Runs in SIESTA with PBE+D3 gave the change in volume per atom, maximum gap near the Fermi level and distance to the site's neighbours of the 6 point defects in crystals that contain tin listed in the table.

```
crystal    crystal structure                      defect  change in volume (%)  max. gap near the Fermi level (eV)  mean distance to neighbours (Å)
Rb2SnF6                P-3m1   K-doped, cell of 27 atoms                  -1.3                               4.841                             3.00
Mg6ZnSnO8               C2/m                    16.7% Al                   1.3                               1.438                             1.94
SnSeS                  P-3m1   I-doped, cell of 24 atoms                   3.4                               0.737                             3.07
SnSiO4                  Cmmm  Sb-doped, cell of 24 atoms                   1.9                               0.541                             2.11
Cu2ZnSnS4                I-4                    12.5% Cl                   3.1                               0.481                             2.60
GeSnO4                  Cmmm  Bi-doped, cell of 24 atoms                   7.1                               0.418                             2.21
```

A larger maximum gap near the Fermi level tended to go with a smaller change in volume per atom in this table. One case ran the other way: I-doped SnSeS, with the larger maximum gap near the Fermi level (0.737 eV against 0.541 eV for Sb-doped SnSiO4), had a change in volume per atom of 3.4 %, larger than the 1.9 % of Sb-doped SnSiO4.